## Crystals that contain tungsten, calculated mean nearest-neighbour distance, effective hole mass and formation energy

Listed: 8 crystals that contain tungsten, with their mean nearest-neighbour distance, effective hole mass and formation energy from r2SCAN calculations in the unnamed plane-wave code.

```
crystal    structure  mean nearest-neighbour distance (Å)  hole mass (mₑ)  formation energy (eV/atom)
Mg2CdWSe6       Imm2                                 2.47           0.479                       -0.56
W3MoSe12          P4                                 2.35           0.955                       -0.18
W3MoS12           P4                                 2.19           1.044                       -0.44
ZnWN2       P6_3/mmc                                 2.14           0.647                       -0.41
CaWPb2O6        I4/m                                 2.10           0.772                       -2.15
Na4WMoO8       F-43m                                 1.95           6.021                       -2.29
MnWO4           P2/c                                 1.88           1.045                       -2.31
Zr2WMoO10         Cm                                 1.88           1.888                       -2.73
```

In most cases, the crystal with the larger mean nearest-neighbour distance has the smaller effective hole mass. This does not hold for W3MoSe12 and ZnWN2. The mean nearest-neighbour distance of W3MoSe12, 2.35 Å, exceeds the 2.14 Å of ZnWN2, but the effective hole mass of W3MoSe12 is larger: 0.955 mₑ against 0.647 mₑ. Na4WMoO8 has the largest effective hole mass in the table, 6.021 mₑ, and Mg2CdWSe6 the smallest, 0.479 mₑ.